# Sheets that contain gallium: calculated mean nearest-neighbour distance and band gap

Each of the 10 sheets that contain gallium in the table was calculated with PBE in VASP, and the columns give the resulting mean nearest-neighbour distance and band gap.

| crystal | mean nearest-neighbour distance (Å) | band gap (eV) |
|---|---|---|
| GaAgSeS | 2.4691 | 0.00 |
| NbGaS4 | 2.4729 | 0.00 |
| GaSnSbTe4 | 2.9952 | 0.00 |
| NbGaTe2Se2 | 2.6242 | 0.00 |
| Ga2GePbI2 | 2.9044 | 0.00 |
| NbGaSe2S2 | 2.4095 | 0.16 |
| NbGaSe2O2 | 2.0918 | 0.98 |
| Ga4Se3S | 2.4428 | 1.88 |
| Ga3SeS2 | 2.3809 | 2.14 |
| Ga4SeS3 | 2.3770 | 2.20 |

In mean nearest-neighbour distance, NbGaSe2S2 and Ga4Se3S are close, at 2.4095 Å and 2.4428 Å, yet in band gap they are well apart, at 0.16 eV and 1.88 eV. The band gap generally runs against the mean nearest-neighbour distance: a larger mean nearest-neighbour distance mostly comes with a smaller band gap. Ga3SeS2 has a larger mean nearest-neighbour distance than NbGaSe2O2 (2.3809 Å against 2.0918 Å), yet its band gap is larger: 2.14 eV against 0.98 eV.